## Calculated longitudinal speed of sound and volume per atom for crystals that contain phosphorus

Below are the longitudinal speed of sound and volume per atom of 14 crystals that contain phosphorus, each calculated with MACE-MPA-0 using MACE 0.3.16.

```
crystal      structure  longitudinal speed of sound (km/s)  volume per atom (Å³)
Cd2Ge2Sb3P          C2                               3.252                29.756
K4ZnAsP            R3m                               3.394                35.729
LaLuBiP            R3m                               3.751                28.359
KTiPI              R3m                               4.030                27.510
ZnSnAsP            R3m                               4.055                24.909
In5As4P           Imm2                               4.069                29.015
TiMnAsP           P3m1                               4.911                15.525
Mn3Fe3SbP2         P-6                               5.024                12.458
Y3SbP2            Immm                               5.403                25.099
Al3Ga2As3P2         Cm                               5.991                22.332
Al2Ga2InP5          Cm                               6.292                21.910
AlGa3PN3          P3m1                               6.483                13.281
Mo2AsP           P-6m2                               6.828                14.921
Ga2B3P5           Imm2                               6.847                14.610
```

On the whole, a higher longitudinal speed of sound mostly comes with a smaller volume per atom here. Al2Ga2InP5 and Mn3Fe3SbP2 do not fit the tendency. With 6.292 km/s against 5.024 km/s, Al2Ga2InP5 has the higher longitudinal speed of sound, while its volume per atom of 21.910 Å³ is larger than the 12.458 Å³ of Mn3Fe3SbP2.

The crystals that contain gallium, 4 in number, average 6.403 km/s in longitudinal speed of sound, while the rest average 4.472 km/s. The longitudinal speed of sound is highest for Ga2B3P5 and lowest for Cd2Ge2Sb3P, at 6.847 km/s and 3.252 km/s respectively.